We calculate the minimum optical phonon frequency, formation energy and shear modulus of 17 crystals of three elements with PBEsol in the unnamed code and collect the values in the table below.

| crystal | structure | min. optical phonon at Γ (cm⁻¹) | formation energy (eV/atom) | shear modulus (GPa) |
|---|---|---|---|---|
| TaNb4Mo5 | P4/mmm | 49.58 | -0.14 | 89.9 |
| RuWO5 | Amm2 | 64.13 | -1.62 | 93.5 |
| Al5Sb3As2 | Imm2 | 55.92 | -0.23 | 32.5 |
| TiNb2Mo3 | P4/mmm | 64.47 | -0.10 | 51.7 |
| WSnS4 | Imma | -45.72 | -0.48 | 24.9 |
| Nb4CN2 | I-4m2 | 149.90 | -0.97 | 158.2 |
| ZrNiGe2 | P4/nmm | 99.59 | -0.66 | 78.5 |
| GaInAs2 | P-4m2 | 57.74 | -0.24 | 32.4 |
| Ga6PN5 | P3m1 | 56.60 | -0.42 | 79.9 |
| ScGa2N3 | Imm2 | 162.04 | -0.90 | 62.8 |
| Sc2GaN3 | P-3m1 | 118.61 | -1.41 | 119.2 |
| CoAuSn8 | C222 | 46.23 | -0.13 | 32.2 |
| CsCd4P3 | R-3m | 37.13 | -0.19 | 23.1 |
| ZrTiSi2 | Pmn2_1 | 159.66 | -0.92 | 101.9 |
| AlCoCu2 | P4mm | 184.35 | -0.15 | 53.9 |
| SnSiO4 | F-43m | -120.52 | -2.01 | 22.3 |
| Zn4TeSe3 | P3m1 | 36.35 | -0.58 | 26.6 |

SnSiO4 shows the lowest shear modulus, 22.3 GPa, and Nb4CN2 the highest, 158.2 GPa. The table shows a tendency for the minimum optical phonon frequency to increase with the shear modulus. TaNb4Mo5 and TiNb2Mo3 go against this tendency: TaNb4Mo5 has the higher shear modulus (89.9 GPa against 51.7 GPa), yet its minimum optical phonon frequency is lower (49.58 cm⁻¹ against 64.47 cm⁻¹). RuWO5 and AlCoCu2 form one more exception. RuWO5 has the higher shear modulus, 93.5 GPa against 53.9 GPa, but the minimum optical phonon frequency of RuWO5, at 64.13 cm⁻¹, is lower than the 184.35 cm⁻¹ we find for AlCoCu2. The 4 crystals that contain nitrogen have a mean shear modulus of 105.0 GPa, the others one of 51.0 GPa. Read each negative frequency in the table as an imaginary one. An imaginary mode means the structure does not hold in this form.